The table below lists the mean nearest-neighbour distance and density of 16 crystals that contain beryllium, calculated with SevenNet-l3i5 in SevenNet. The mean atomic mass in the table is not a result of the calculations but follows directly from the formula.

| crystal | mean nearest-neighbour distance (Å) | density (g/cm³) | mean atomic mass (u) |
|---|---|---|---|
| Be2Si (antifluorite) | 2.2875 | 2.1 | 15.37 |
| BeS (wurtzite) | 2.1067 | 2.3 | 20.54 |
| BeSO4 (I-4) | 1.5050 | 2.3 | 17.51 |
| Be2C (antifluorite) | 1.8740 | 2.5 | 10.01 |
| Be2Si2AsP3 (Pm) | 2.2010 | 2.9 | 30.25 |
| ZnBe2Br6 (C222) | 2.2369 | 2.9 | 62.54 |
| BeO (wurtzite) | 1.6531 | 3.0 | 12.51 |
| Be5Al4Fe2 (C2/m) | 2.3037 | 3.5 | 24.06 |
| MgBeSe2 (P3m1) | 2.3335 | 3.6 | 47.81 |
| BeSiAs2 (I-42d) | 2.2956 | 4.0 | 46.74 |
| BeSe (zinc blende) | 2.2443 | 4.2 | 43.99 |
| MnBeSe2 (P-4m2) | 2.3587 | 4.2 | 55.47 |
| BePdF6 (R-3) | 1.7806 | 4.6 | 28.68 |
| Be2TeSe (P-4m2) | 2.3240 | 4.6 | 56.15 |
| BeTe (wurtzite) | 2.4602 | 4.9 | 68.31 |
| Be2Cu (cubic Laves) | 2.2511 | 5.0 | 27.19 |

In terms of mean nearest-neighbour distance, BeTe comes out on top with 2.4602 Å, and BeSO4 at the bottom with 1.5050 Å. Where a crystal has a higher mean atomic mass than another, its mean nearest-neighbour distance is in most cases larger as well. An exception is found for ZnBe2Br6 and Be5Al4Fe2: ZnBe2Br6 has the higher mean atomic mass of the two (62.54 u against 24.06 u), yet its mean nearest-neighbour distance is smaller (2.2369 Å against 2.3037 Å). Likewise, for BePdF6 and Be2Si the mean atomic mass is higher for BePdF6 (28.68 u against 15.37 u), while the mean nearest-neighbour distance of BePdF6 is smaller (1.7806 Å against 2.2875 Å).